# Computed Grüneisen parameter and band gap for crystals that contain hydrogen

Below are the calculated Grüneisen parameter and band gap of 6 crystals that contain hydrogen. All values come from PBEsol calculations in VASP 6.6.1.

```
crystal  structure  Grüneisen parameter at 300 K  band gap (eV)
Mg4H3F5       Imm2                           0.8          4.971
Mg2RuH6      Fm-3m                           1.9          2.980
Sr2FeH6      Fm-3m                           1.3          1.152
SrIn2H2      P-3m1                           1.6          0.000
VH2       fluorite                           1.1          0.000
SrAl2H2      P-3m1                           1.2          0.000
```

The band gap does not follow the Grüneisen parameter in any clear way here. Among these crystals, the Grüneisen parameter is largest for Mg2RuH6, at 1.9, and smallest for Mg4H3F5, at 0.8.